### Computed elastic constant C44 and elastic constant C33 for crystals of space group P3m1

The table lists the elastic constant C44 and elastic constant C33 of 11 crystals of space group P3m1, as calculated with PET-MAD-S 1.6 in UPET.

```
crystal      C44 (GPa)  C33 (GPa)
CdHg2Te3          7.15         59
AlGaIn4Sb6       17.82         92
Zn2HgTe2S        19.14         97
Zn2HgTe2Se       18.20         90
Si11Sn           41.49        187
HfW2MoN4        242.52        629
Si5SnC6         125.65        479
Zn2Ga5Ge          8.55        109
Al3Ga3As2N4      57.83        256
Cd4Te2SeS        12.48         72
AlGa4In3As8      27.99        134
```

- At the top of the range in elastic constant C33 stands HfW2MoN4 with 629 GPa. At the bottom stands CdHg2Te3 with 59 GPa.
- In general, the elastic constant C44 is higher where the elastic constant C33 is higher.
- One exception is given by Zn2Ga5Ge and Zn2HgTe2Se, with values of elastic constant C33 of 109 GPa and 90 GPa and values of elastic constant C44 of 8.55 GPa and 18.20 GPa. Here the crystal with the higher elastic constant C33, Zn2Ga5Ge, has the lower elastic constant C44.